The table summarizes the work function and surface energy computed for 11 films that contain palladium, using the PBE method as implemented in GPAW 26.7.0.

| crystal | crystal structure | film | work function (eV) | surface energy (J/m²) |
|---|---|---|---|---|
| FeCoPd(100) | I4mm | 5.6 Å | 4.6 | 1.63 |
| TiPdSi2(010) | P2_1/m | 5.3 Å | 4.4 | 1.35 |
| AuPd(11-20) | R-3m | 10.1 Å | 5.0 | 1.24 |
| LaPd2Ge2(100) | I4/mmm | 6.6 Å | 3.9 | 1.17 |
| Au2Pd(001) | Cmcm | 4.1 Å | 5.3 | 1.15 |
| InPdSn(11-20) | P3m1 | 5.1 Å | 4.2 | 0.63 |
| AuPdSn2(10-10) | P-3m1 | 3.7 Å | 4.3 | 0.62 |
| PdPb2(101) | I4/mcm | 9.1 Å | 3.9 | 0.49 |
| PdPtF8(100) | C2 | 10.1 Å | 8.5 | 0.41 |
| PdBi2(001) | C2/m | 11.2 Å | 4.1 | 0.38 |
| PdTeSe(010) | P2_1/c | 9.6 Å | 4.8 | 0.30 |

No clear relation between work function and surface energy is apparent in this set.